Worked example: density of states near the Fermi level, lattice parameter a, Fermi velocity and density of crystals of space group P3m1 that contain carbon

The density of states near the Fermi level, lattice parameter a, Fermi velocity and density of 8 crystals of space group P3m1 that contain carbon appear in the table that follows. They come from calculations with revTPSS, carried out in VASP.

<table>
<tr><th>crystal</th><th>DOS within 0.2 eV of the Fermi level (states/eV per atom)</th><th>a (Å)</th><th>mean Fermi velocity (×10⁵ m/s)</th><th>density (g/cm³)</th></tr>
<tr><td>Si3C</td><td>0.24</td><td>3.37</td><td>5.7</td><td>2.761</td></tr>
<tr><td>HfTiCN</td><td>0.39</td><td>3.09</td><td>4.1</td><td>9.575</td></tr>
<tr><td>TaNbC</td><td>0.28</td><td>3.12</td><td>3.5</td><td>11.389</td></tr>
<tr><td>HfTaC</td><td>0.92</td><td>3.16</td><td>3.1</td><td>14.011</td></tr>
<tr><td>HfTiPC</td><td>0.58</td><td>3.29</td><td>3.0</td><td>8.110</td></tr>
<tr><td>HfTiAsC</td><td>0.74</td><td>3.25</td><td>2.9</td><td>8.953</td></tr>
<tr><td>ZrTaC</td><td>0.97</td><td>3.18</td><td>2.9</td><td>10.434</td></tr>
<tr><td>TaVC</td><td>0.36</td><td>3.00</td><td>2.7</td><td>11.006</td></tr>
</table>

Of all the crystals listed, HfTaC has the highest density (14.011 g/cm³) and Si3C the lowest (2.761 g/cm³). As a general tendency, where the lattice parameter a is larger, the density is lower. This does not hold for every pair. Although the lattice parameter a of HfTaC (3.16 Å) is larger than that of HfTiCN (3.09 Å), the density of HfTaC is higher: 14.011 g/cm³ against 9.575 g/cm³. Taking the 4 crystals that contain tantalum on their own, we find a mean density of 11.710 g/cm³. For the remainder the mean is 7.350 g/cm³. We cannot tell from such calculations whether every crystal here can be made, and some are known only on paper.